What follows are 12 point defects in crystals that contain zinc with their change in volume per atom and distance to the site's neighbours. Every value comes from our own Stillinger-Weber calculations in LAMMPS.

| crystal | crystal structure | defect | change in volume (%) | mean distance to neighbours (Å) |
|---|---|---|---|---|
| Zn5CdTe6 | Cm | S-doped, cell of 24 atoms | −2.885 | 2.424 |
| ZnCd3Te4 | P-43m | Se-doped, cell of 32 atoms | −1.291 | 2.621 |
| ZnCdTe2 | P3m1 | Se-doped, cell of 36 atoms | −1.096 | 2.590 |
| Zn4HgTe5 | I-4 | Cd-doped, cell of 40 atoms | 0.026 | 2.779 |
| Zn2HgS3 | P3m1 | Se-doped, cell of 36 atoms | 0.741 | 2.519 |
| Zn2Hg2SeS3 | P3m1 | Cd-doped, cell of 48 atoms | 0.898 | 2.559 |
| ZnTe | zinc blende | Hg-doped, cell of 32 atoms | 1.068 | 2.765 |
| ZnCd3Se4 | P-43m | Hg-doped, cell of 32 atoms | 1.264 | 2.627 |
| Zn5HgTeS5 | P3m1 | Cd-doped, cell of 36 atoms | 1.319 | 2.506 |
| Zn4SeS3 | R3m | Hg-doped, cell of 32 atoms | 1.725 | 2.501 |
| ZnS | zinc blende | Cd-doped, cell of 32 atoms | 1.728 | 2.486 |
| Zn5HgSeS5 | P3m1 | Te-doped, cell of 48 atoms | 1.740 | 2.574 |

We see no clear connection between the distance to the site's neighbours and the change in volume per atom in these crystals. No crystal in the table has a change in volume per atom above that of Te-doped Zn5HgSeS5 (1.740 %) or below that of S-doped Zn5CdTe6 (−2.885 %).